## Crystals of space group Pmm2 that contain arsenic: calculated Young's modulus, longitudinal speed of sound and transverse speed of sound

The table lists the Young's modulus, longitudinal speed of sound and transverse speed of sound of 16 crystals of space group Pmm2 that contain arsenic, calculated with MACE-MPA-0 in MACE 0.3.16.

| crystal | Young's modulus (GPa) | longitudinal speed of sound (km/s) | transverse speed of sound (km/s) |
|---|---|---|---|
| TaCd2SbAs4 | 21.0 | 3.18 | 1.1 |
| RbCd3HgAs3 | 22.1 | 2.29 | 1.2 |
| AlSb3As2P2 | 34.5 | 3.46 | 1.6 |
| TaZn2SbAs4 | 38.3 | 3.69 | 1.5 |
| In4SbAsN2 | 46.0 | 3.81 | 1.6 |
| In4SbAs2P | 53.7 | 3.88 | 2.0 |
| GaIn3SbAs3 | 54.9 | 3.82 | 2.0 |
| GaTlAsP | 55.9 | 3.74 | 1.8 |
| GaInSbAs | 56.8 | 3.79 | 2.0 |
| Al2GaIn3Sb3As3 | 58.4 | 4.02 | 2.1 |
| GaIn3As4 | 59.0 | 3.99 | 2.1 |
| Ga2In2SbAs2P | 66.1 | 4.14 | 2.2 |
| Al2In2SbAs2P | 71.7 | 4.66 | 2.5 |
| Al2GaBAs4 | 89.3 | 5.32 | 2.8 |
| Al3B3AsP5 | 104.5 | 6.75 | 3.7 |
| Ni4BiAs3 | 105.5 | 4.40 | 2.1 |

- The Young's modulus ranges from 21.0 GPa for TaCd2SbAs4 to 105.5 GPa for Ni4BiAs3.
- As a tendency, the Young's modulus increases with the transverse speed of sound.
- An exception appears when Al2In2SbAs2P is compared with Ni4BiAs3. With a transverse speed of sound of 2.5 km/s against 2.1 km/s, Al2In2SbAs2P has the higher transverse speed of sound, while its Young's modulus (71.7 GPa) is lower than that of Ni4BiAs3 (105.5 GPa).
- Another exception concerns In4SbAs2P and GaTlAsP. The transverse speed of sound of In4SbAs2P is higher (2.0 km/s against 1.8 km/s), but its Young's modulus is lower (53.7 GPa against 55.9 GPa for GaTlAsP).
- For the 10 crystals that contain antimony, the mean Young's modulus is 50.1 GPa, against 72.7 GPa for the rest.